Electron affinity and ionisation energy across a set of films with (110) faces

This table collects calculated values for 15 films with (110) faces. The properties shown are electron affinity and ionisation energy, and every value comes from PBEsol calculations in VASP.

| crystal | crystal structure | film | electron affinity (eV) | ionisation energy (eV) |
|---|---|---|---|---|
| CaHF(110) | half-Heusler | 9.5 Å | 0.9 | 4.8 |
| CsCl(110) | CsCl type | 14.4 Å | 1.0 | 5.4 |
| Rb2IBr(110) | P4/mmm | 10.6 Å | 1.7 | 5.7 |
| BaS(110) | rock salt | 20.2 Å | 2.3 | 3.8 |
| TiC(110) | zinc blende | 14.9 Å | 3.4 | 3.6 |
| AlN(110) | rock salt | 8.6 Å | 3.5 | 4.6 |
| Sn(110) | diamond | 4.6 Å, H-capped | 3.6 | 4.9 |
| ZnBeO2(110) | I-42d | 6.0 Å | 3.6 | 6.3 |
| Cd3TeSe2(110) | Cmc2_1 | 4.3 Å | 3.6 | 5.8 |
| ZnCdTe2(110) | I-42d | 6.7 Å | 3.7 | 5.3 |
| Pb2TeS(110) | P4/mmm | 9.4 Å | 4.2 | 4.3 |
| GaAs(110) | zinc blende | 14.1 Å | 4.2 | 4.9 |
| HfPtGe(110) | half-Heusler | 10.8 Å | 4.3 | 4.3 |
| AlP(110) | zinc blende | 13.6 Å | 4.8 | 5.7 |
| HgS(110) | zinc blende | 8.4 Å | 4.8 | 5.5 |

The electron affinity and the ionisation energy show no clear connection in these results. The ionisation energy spans a range from 3.6 eV for TiC(110) up to 6.3 eV for ZnBeO2(110). These are the lowest and highest values in the table.